## Comparing minimum direct gap, ionisation energy and electron affinity across films that contain boron

Below are 8 films that contain boron. Their minimum direct gap, ionisation energy and electron affinity come from calculations with HSE03 in VASP 6.6.1. The crystal structures were relaxed with PBEsol before these calculations.

| crystal | crystal structure | film | minimum direct gap (eV) | ionisation energy (eV) | electron affinity (eV) |
|---|---|---|---|---|---|
| Sc2Al3B5N10(11-20) | – | 7 Å, Sc at the surface | 2.18 | 3.530 | 1.35 |
| GaBAs2(11-20) | R3m | 7.4 Å | 1.53 | 5.266 | 4.17 |
| B2PN(11-20) | R3m | 7.2 Å | 1.53 | 5.346 | 4.52 |
| AlBN2(11-20) | – | 7 Å, Al at the surface | 3.22 | 5.497 | 2.47 |
| Al3B5Sb2N10(11-20) | – | 7 Å, Sb at the surface | 2.98 | 5.580 | 2.60 |
| GaCu2BSe4(100) | I-4 | 10.8 Å | 0.88 | 5.711 | 4.99 |
| Al3B5As2N10(11-20) | – | 7 Å, As at the surface | 3.09 | 6.279 | 3.19 |
| BN(11-20) | wurtzite | 7.6 Å | 5.41 | 7.368 | 2.23 |

The electron affinity is largest for GaCu2BSe4(100), at 4.99 eV. It is smallest for Sc2Al3B5N10(11-20), at 1.35 eV. There is a trend in the table. Crystals with a larger minimum direct gap tend to have a smaller electron affinity. Compare AlBN2(11-20) with Sc2Al3B5N10(11-20). The minimum direct gap is larger for AlBN2(11-20) (3.22 eV) than for Sc2Al3B5N10(11-20) (2.18 eV). But the electron affinity of AlBN2(11-20) (2.47 eV) is larger than that of Sc2Al3B5N10(11-20) (1.35 eV).